Calculations with r2SCAN in VASP supplied the maximum atomic spin moment and band gap on the k-point mesh shown below for 14 crystals that contain cobalt. All structures used here had first been relaxed with PBE+U. Gaps under 0.1 eV are given as zero. Unlike the other columns, the mean atomic mass comes from the formula rather than from the calculations.

| crystal | max. spin moment of an atom (μB) | mean atomic mass (u) | gap on the k-point mesh (eV) |
|---|---|---|---|
| Mg3MnCo3O8 (R-3m) | 2.96 | 28.84 | 1.25 |
| Ba3CoRuO6 (C2/c) | 2.65 | 60.73 | 0.73 |
| Nb2FeCoO8 (Cm) | 4.06 | 35.72 | 0.71 |
| Rb3CoO3 (P2_1/c) | 2.86 | 51.90 | 1.00 |
| CoNiMo2O8 (C2/m) | 2.69 | 36.46 | 1.21 |
| Li2CoBiO4 (Cm) | 2.77 | 43.22 | 0.16 |
| Mg3CoSi2O8 (Imma) | 2.68 | 22.57 | 1.39 |
| Na2MnCoO4 (P2/c) | 2.99 | 27.98 | 0.52 |
| Fe2CoBi3O9 (C2/m) | 3.98 | 62.77 | 0.87 |
| RbLi7Co2O6 (C2/m) | 2.51 | 21.74 | 1.54 |
| Sr3NbCoO7 (Aea2) | 2.87 | 43.89 | 0.44 |
| CsCoAsO4 (Pna2_1) | 2.65 | 47.25 | 2.04 |
| AlCoHgO4 (Imma) | 0.00 | 50.07 | 1.48 |
| Mn7Cd4CoO16 (P-4m2) | 4.22 | 41.04 | 0.00 |

The band gap on the k-point mesh ranges from 0.00 eV for Mn7Cd4CoO16 to 2.04 eV for CsCoAsO4. Crystals with a larger band gap on the k-point mesh tend to have a smaller maximum atomic spin moment, although the relation is not strict. One exception is Fe2CoBi3O9: its band gap on the k-point mesh of 0.87 eV is larger than the 0.16 eV of Li2CoBiO4, but its maximum atomic spin moment, 3.98 μB, is larger than that of Li2CoBiO4, 2.77 μB. A further exception is found in Mg3MnCo3O8 and Ba3CoRuO6. Although the band gap on the k-point mesh of Mg3MnCo3O8 is larger, at 1.25 eV compared with 0.73 eV, its maximum atomic spin moment (2.96 μB) is larger than that of Ba3CoRuO6 (2.65 μB).